**Crystals of space group P6_3mc that contain sulfur: elastic constant C44, elastic constant C11, elastic constant C33 and lattice parameter a**

For 6 crystals of space group P6_3mc that contain sulfur, elastic constant C44, elastic constant C11, elastic constant C33 and lattice parameter a were calculated with rev-vdW-DF2 using VASP. The results are given below.

```
crystal  C44 (GPa)  C11 (GPa)  C33 (GPa)  a (Å)
WTeS            22     185.54       60.2   3.35
MoTeS           21     170.95       60.7   3.35
ReTeS           16     127.56       54.9   3.27
PtS2            16     174.05       35.7   3.56
TiS2             8     134.55       41.1   3.39
ZrS2             7     132.91       36.6   3.66
```

Lattice parameter a ranges from 3.27 Å for ReTeS to 3.66 Å for ZrS2. In general, where the lattice parameter a is larger, the elastic constant C33 is lower. MoTeS and ReTeS deviate from this tendency. MoTeS has the larger lattice parameter a of the two (3.35 Å against 3.27 Å), yet its elastic constant C33 is higher than that of ReTeS (60.7 GPa against 54.9 GPa). For the subset of 3 crystals that contain tellurium, the average lattice parameter a is 3.32 Å. The complementary subset averages 3.54 Å.